Exercise: outward shift of the neighbours and defect formation energy for a set of strontium vacancies

For this exercise, the outward shift of the neighbours and defect formation energy of 10 strontium vacancies were calculated with PBEsol, using VASP, and collected in the table below.

| crystal | crystal structure | defect | mean outward shift of neighbours (Å) | defect formation energy (eV) |
|---|---|---|---|---|
| Sr2SbCl | P3m1 | Sr vacancy (6-fold site), cell of 35 atoms | 0.4 | 4.0 |
| Sr2TaInO6 | C2/m | Sr vacancy, cell of 29 atoms | 0.3 | 9.1 |
| Sr3Te2Se | P-6m2 | Sr vacancy (next to 3 Se and 3 Te), cell of 23 atoms | 0.1 | 5.8 |
| Sr2SnS4 | Ama2 | Sr vacancy (8-fold site), cell of 27 atoms | 0.1 | 7.3 |
| Sr2TiSnO6 | I4/m | Sr vacancy, cell of 29 atoms | 0.1 | 9.1 |
| SrAl4 | I4/mmm | Sr vacancy, cell of 24 atoms | 0.0 | 2.8 |
| SrAg4SbAs | R3m | Sr vacancy, cell of 27 atoms | 0.0 | 3.3 |
| SrCd | CsCl type | Sr vacancy, cell of 31 atoms | 0.0 | 2.1 |
| SrInSn | P6_3/mmc | Sr vacancy (next to 6 Sn), cell of 35 atoms | -0.1 | 2.7 |
| SrScIr4 | F-43m | Sr vacancy, cell of 23 atoms | -0.2 | 2.1 |

The table showed a tendency for the defect formation energy to be higher in crystals whose outward shift of the neighbours was larger. Comparing the Sr vacancy in Sr2SbCl with the Sr vacancy in Sr2TiSnO6 gave a counterexample. The outward shift of the neighbours of the Sr vacancy in Sr2SbCl, 0.4 Å, was larger than that of the Sr vacancy in Sr2TiSnO6, 0.1 Å, whereas its defect formation energy, 4.0 eV, was lower than the 9.1 eV found for the Sr vacancy in Sr2TiSnO6. The defects carried no charge. Their energies assumed that atoms were exchanged with the pure elements.